# Longitudinal speed of sound and elastic constant C13 of crystals of space group R-3m

This table summarizes calculated values of longitudinal speed of sound and elastic constant C13 for 11 crystals of space group R-3m. Each value comes from r2SCAN, as implemented in VASP 6.6.1.

```
crystal   longitudinal speed of sound (km/s)  C13 (GPa)
CrB3                                   11.01        160
Sc3InN4                                 8.48         97
AlCuO2                                  7.76         91
AlNi                                    6.59         91
GaIn3H12                                4.68         11
AlAg                                    4.54         64
Sn2SeS3                                 4.16         21
K4CdP2                                  3.68          8
LuTlSe2                                 3.17         28
LaTlTe2                                 2.87         22
Cs4TeS                                  2.25         10
```

In terms of longitudinal speed of sound, the table spans from Cs4TeS, at 2.25 km/s, up to CrB3, at 11.01 km/s. Crystals with a higher elastic constant C13 tend to have a higher longitudinal speed of sound as well.

Among the departures from this tendency is LuTlSe2. Its elastic constant C13 of 28 GPa exceeds the 11 GPa of GaIn3H12, whereas its longitudinal speed of sound (3.17 km/s) is lower than the 4.68 km/s found for GaIn3H12. Likewise, LaTlTe2 has a higher elastic constant C13 than K4CdP2 (22 GPa and 8 GPa, respectively), but the longitudinal speed of sound of LaTlTe2 is lower: 2.87 km/s, compared with 3.68 km/s for K4CdP2.